The table lists density, transverse speed of sound and bulk modulus for 7 crystals of space group I-4m2. All values were calculated with MACE-MPA-0 in MACE.

```
crystal	density (g/cm³)	transverse speed of sound (km/s)	bulk modulus (GPa)
Cd5TeSe2S2	5.1	1.6	42.6
In3SbP2	4.9	2.1	55.9
CuAg2Sn	9.3	1.2	73.3
Ga3AsP2	4.4	3.1	77.8
Al5As4P	3.4	3.3	87.0
GeSnO4	5.6	3.3	148.1
ReMoB2	12.3	3.6	407.1
```

The bulk modulus spans from 42.6 GPa for Cd5TeSe2S2 to 407.1 GPa for ReMoB2. Sorting by transverse speed of sound roughly sorts by bulk modulus too. The crystals with a higher transverse speed of sound mostly show a higher bulk modulus. Compare Cd5TeSe2S2 with CuAg2Sn. The transverse speed of sound of Cd5TeSe2S2 is higher, at 1.6 km/s against 1.2 km/s. The bulk modulus of Cd5TeSe2S2 is lower, at 42.6 GPa against 73.3 GPa. This breaks the trend.